Below are the electron affinity, band gap and ionisation energy of 10 films that contain aluminium, each calculated with HSE06@PBE using GPAW 26.7.0. The crystal structures were relaxed beforehand with PBEsol.

| crystal | crystal structure | film | electron affinity (eV) | band gap (eV) | ionisation energy (eV) |
|---|---|---|---|---|---|
| Al5As3P2(100) | Imm2 | 5.9 Å | 5.0 | 0.9 | 5.9 |
| AlP(11-20) | wurtzite | 11.6 Å | 3.7 | 2.6 | 6.2 |
| AlAs(11-20) | wurtzite | 4.0 Å | 3.4 | 2.8 | 6.2 |
| Al2GaN3(11-20) | P3m1 | 9.4 Å | 3.1 | 3.5 | 6.6 |
| AlGa2InO6(100) | – | 13 Å, Al at the surface | 4.2 | 3.7 | 7.9 |
| AlGaO3(001) | C2/m | 16.7 Å | 4.3 | 3.7 | 8.0 |
| LiAlS2(11-20) | P3m1 | 7.5 Å | 3.1 | 3.8 | 6.9 |
| Al2O3(11-20) | R3m | 7.5 Å | 3.1 | 5.0 | 8.0 |
| Li4TaAlO6(010) | Amm2 | 5.2 Å | 1.3 | 5.2 | 6.4 |
| AlHO2(001) | Pa-3 | 4.8 Å | 2.1 | 6.0 | 8.1 |

The highest ionisation energy in the table belongs to AlHO2(001), at 8.1 eV, and the lowest to Al5As3P2(100), at 5.9 eV. As a rule, the band gap is larger where the ionisation energy is higher, with some exceptions. Compare AlGaO3(001) with Li4TaAlO6(010): AlGaO3(001) has the higher ionisation energy (8.0 eV versus 6.4 eV), but a band gap (3.7 eV) that is smaller than that of Li4TaAlO6(010) (5.2 eV). For the 5 entries that contain oxygen, the mean ionisation energy comes to 7.7 eV. For the others it is 6.4 eV.